**Computed maximum atomic spin moments, crystals of space group P-4m2**

Calculations with r2SCAN in VASP 6.6.1 gave the maximum atomic spin moments shown below for 7 crystals of space group P-4m2. The crystal structures were relaxed beforehand with a different method, LDA. The column for mean atomic mass follows directly from each formula and involves no calculation of the crystal.

| crystal | mean atomic mass (u) | max. spin moment of an atom (μB) |
|---|---|---|
| FePd3Pt4 | 144 | 3.434 |
| FeNi3Pt4 | 127 | 3.266 |
| MnZn3Be3Co | 42 | 3.015 |
| Ga2FeWGe2 | 87 | 2.197 |
| Ga2FeMoGe2 | 73 | 2.171 |
| NbVO4 | 35 | 1.812 |
| TiNbO4 | 34 | 0.517 |

As a rule, the maximum atomic spin moment is larger for the crystals whose mean atomic mass is higher. Ga2FeWGe2 departs from the tendency relative to MnZn3Be3Co: a higher mean atomic mass (87 u against 42 u) with a smaller maximum atomic spin moment (2.197 μB against 3.015 μB). The maximum atomic spin moment is largest for FePd3Pt4, at 3.434 μB, and smallest for TiNbO4, at 0.517 μB.